## Point defects in crystals that contain zinc: maximum shift of a host atom, defect formation energy and outward shift of the neighbours

All values in the table are calculated. They cover the maximum shift of a host atom, defect formation energy and outward shift of the neighbours of 10 point defects in crystals that contain zinc and come from LDA runs in Quantum ESPRESSO.

| crystal | crystal structure | defect | max. shift of a host atom (Å) | defect formation energy (eV) | mean outward shift of neighbours (Å) |
|---|---|---|---|---|---|
| MgZn4CdO6 | P3m1 | Zn vacancy (site 3 of 4), cell of 35 atoms | 0.3 | 5.8 | 0.23 |
| Mg2ZnO3 | P-3m1 | O vacancy (next to 6 Mg), +1.2% biaxial strain in the (0001) plane, cell of 23 atoms | 0.0 | 7.3 | 0.02 |
| Zn3CdO4 | P3m1 | O vacancy (site 3 of 4), cell of 31 atoms | 0.3 | 2.1 | −0.17 |
| ZnS | zinc blende | S vacancy, cell of 31 atoms | 0.3 | 4.0 | −0.35 |
| MgZnO2 | R-3m | Mg vacancy, cell of 27 atoms | 0.2 | 7.5 | 0.18 |
| Zn4SeS3 | P3m1 | Zn vacancy (site 4 of 4), cell of 31 atoms | 0.2 | 3.9 | −0.07 |
| Mg3Zn5O8 | Amm2 | O vacancy (site 5 of 5), cell of 31 atoms | 0.3 | 4.7 | −0.16 |
| InGaZnO4 | R3m | O vacancy (next to 1 Ga and 3 In), cell of 27 atoms | 0.1 | 4.9 | −0.02 |
| ZnCdO2 | P-4m2 | Zn-on-Cd antisite, cell of 32 atoms | 0.2 | −1.0 | −0.18 |
| ScZnInO4 | R3m | O vacancy (next to 1 Sc and 3 Zn), cell of 27 atoms | 0.2 | 5.1 | −0.07 |

- Crystals with a larger outward shift of the neighbours tend to have a higher defect formation energy as well.
- Not every pair fits. The O vacancy in Zn3CdO4 has an outward shift of the neighbours of −0.17 Å and the S vacancy in ZnS one of −0.35 Å, yet the defect formation energy of the O vacancy in Zn3CdO4 (2.1 eV) is lower than that of the S vacancy in ZnS (4.0 eV).
- The largest outward shift of the neighbours belongs to the Zn vacancy in MgZn4CdO6 (0.23 Å), the smallest outward shift of the neighbours to the S vacancy in ZnS (−0.35 Å).

All defects are neutral, with energies given for atoms exchanged with the pure elements.